## Calculated density of states near the Fermi level and work function of films with (11-20) faces that contain platinum

Calculations with PBEsol, performed in GPAW, provide the density of states near the Fermi level and work function of the 6 films with (11-20) faces that contain platinum shown below. For the relaxation of the structures, which was done first, PBE was used.

```
crystal,crystal structure,film,DOS within 0.2 eV of the Fermi level (states/eV per atom),work function (eV)
Al3CuPt(11-20),P3m1,8.5 Å,0.295,4.72
GaHg2PtPb2(11-20),R-3m,9.5 Å,0.413,4.19
In4AuPt(11-20),R-3m,4.6 Å,0.525,4.17
CoPt(11-20),R-3m,8.1 Å,1.304,4.98
CuPt(11-20),R-3m,9.6 Å,0.570,4.93
Cu2Pt(11-20),CdI2 type,4.0 Å,0.835,4.85
```

Among these crystals, CoPt(11-20) shows the largest work function (4.98 eV), while In4AuPt(11-20) shows the smallest (4.17 eV). A higher density of states near the Fermi level tends to go with a larger work function, although the relation is not strict. Against this tendency, the work function of In4AuPt(11-20) is smaller than that of Al3CuPt(11-20), 4.17 eV as opposed to 4.72 eV, even though In4AuPt(11-20) has the higher density of states near the Fermi level of the two (0.525 states/eV per atom as opposed to 0.295 states/eV per atom). Taken as a group, the 3 crystals that contain copper average 4.83 eV in work function. The others average 4.45 eV.